**Computed band gap, static permittivity, volume per atom and density across crystals that contain tellurium**

The table below lists the band gap, static permittivity, volume per atom and density of 10 crystals that contain tellurium, calculated with r2SCAN+D3(BJ)-ATM in the unnamed code.

```
crystal,structure,band gap (eV),static relative permittivity,volume per atom (Å³),density (g/cm³)
MgTe,wurtzite,3.235,7.2,33.3,3.79
Mg3ZnTe4,P-43m,2.444,8.0,32.0,4.21
TeO3,R-3c,2.000,12.6,11.4,6.38
BaSrTe2,R-3m,1.998,10.8,40.1,4.97
CaTe,rock salt,1.911,11.2,31.9,4.37
ZnTe,zinc blende,1.861,10.3,28.2,5.69
TeSeO6,R-3,1.603,16.7,10.4,6.07
TaCuAg2Te4,P-42m,1.317,7.8,30.0,6.72
WTeSe,P6_3mc,0.984,13.7,23.1,9.34
MoTeSe,R3m,0.862,15.3,23.1,7.25
```

Of all entries, TeSeO6 has the highest static permittivity at 16.7, while MgTe has the lowest at 7.2. By and large, volume per atom decreases as static permittivity increases across these crystals.

One exception: BaSrTe2 has the higher static permittivity (10.8 against 7.8 for TaCuAg2Te4), yet its volume per atom (40.1 Å³) is larger than that of TaCuAg2Te4 (30.0 Å³). Another departure from the trend involves CaTe and ZnTe. Although the static permittivity of CaTe is higher (11.2 versus 10.3), its volume per atom of 31.9 Å³ is larger than the value of 28.2 Å³ for ZnTe. The 3 crystals that contain selenium have a mean static permittivity of 15.2. The others average 9.7.